Crystals of space group P-1: minimum optical phonon frequency, shear modulus and density

The table lists the minimum optical phonon frequency, shear modulus and density of 6 crystals of space group P-1, calculated with PET-MAD-S 1.6+D3(BJ) in UPET 0.3.1.

```
crystal           min. optical phonon at Γ (cm⁻¹)  shear modulus (GPa)  density (g/cm³)
SnAs2H22C16Br6F2                             27.8                    4             2.47
Re3S4Cl                                      61.1                   21             7.39
Bi6Te3Se4S2                                  42.5                   18             7.41
HgH4C3I2N                                    19.9                    4             4.33
H6Se4C13                                     19.0                    4             2.48
HgH4C3NF2                                    40.0                    9             4.46
```

A higher minimum optical phonon frequency mostly goes with a higher shear modulus in this table.